**Computed volume per atom, formation energy and electron mean free path at 300 K: crystals of two elements**

Unnamed-code calculations with PBEsol give the volume per atom, formation energy and electron mean free path at 300 K listed here for 13 crystals of two elements. Mean atomic masses come from the formulas, not from the calculations.

| crystal | structure | volume per atom (Å³) | mean atomic mass (u) | formation energy (eV/atom) | electron mean free path at 300 K (nm) |
|---|---|---|---|---|---|
| TiB | Pnma | 10.40 | 29 | -0.892 | 7.33 |
| VB | Cmcm | 8.85 | 31 | -0.910 | 15.40 |
| YMg3 | Fm-3m | 23.89 | 40 | -0.090 | 10.40 |
| Al3Ag | P4/mmm | 16.25 | 47 | -0.043 | 17.85 |
| Al5Ir | I4/mcm | 16.48 | 55 | -0.443 | 6.94 |
| NbP | Cmcm | 14.93 | 62 | -0.875 | 4.83 |
| Ni2Ge | P-62m | 11.55 | 63 | -0.355 | 12.11 |
| Ti5Ru3 | P4/mmm | 14.59 | 68 | -0.592 | 8.51 |
| Cu7Au | Fm-3m | 12.15 | 80 | 0.001 | 31.72 |
| In2Ni | I4/mcm | 18.07 | 96 | -0.153 | 11.45 |
| Cu3Pt | I4/mmm | 12.35 | 96 | -0.114 | 35.32 |
| WMo | P2_1/m | 15.51 | 140 | -0.007 | 14.73 |
| PtRu | WC type | 14.21 | 148 | 0.120 | 3.20 |

The longest electron mean free path at 300 K belongs to Cu3Pt (35.32 nm), the shortest to PtRu (3.20 nm). Sorting by the electron mean free path at 300 K leaves the formation energy without a clear pattern.